This table gives calculated values of the mean nearest-neighbour distance, density of states near the Fermi level, density and formation energy for 6 crystals of space group P6_3/mmc, obtained with PBE+D3(BJ) in the unnamed plane-wave code.

```
crystal  mean nearest-neighbour distance (Å)  DOS within 0.2 eV of the Fermi level (states/eV per atom)  density (g/cm³)  formation energy (eV/atom)
TaO2                                   2.079                                                        0.9              9.5                     −2.2839
MoN                                    2.150                                                        0.4              9.2                     −0.5040
RuSe2                                  2.490                                                        1.0              7.3                     −0.1193
FeSe2                                  2.408                                                        0.5              6.5                     −0.2391
NbO2                                   2.076                                                        0.8              5.6                     −2.2206
NbS2                                   2.466                                                        0.9              4.8                     −1.1839
```

With some exceptions, the crystals with higher formation energies are also those with larger mean nearest-neighbour distances. MoN and NbS2 run against this tendency. Although the formation energy of MoN is higher, −0.5040 eV/atom as against −1.1839 eV/atom, its mean nearest-neighbour distance (2.150 Å) is smaller than that of NbS2 (2.466 Å). No crystal in the table exceeds the formation energy of RuSe2, which is −0.1193 eV/atom, and none falls below that of TaO2, which is −2.2839 eV/atom.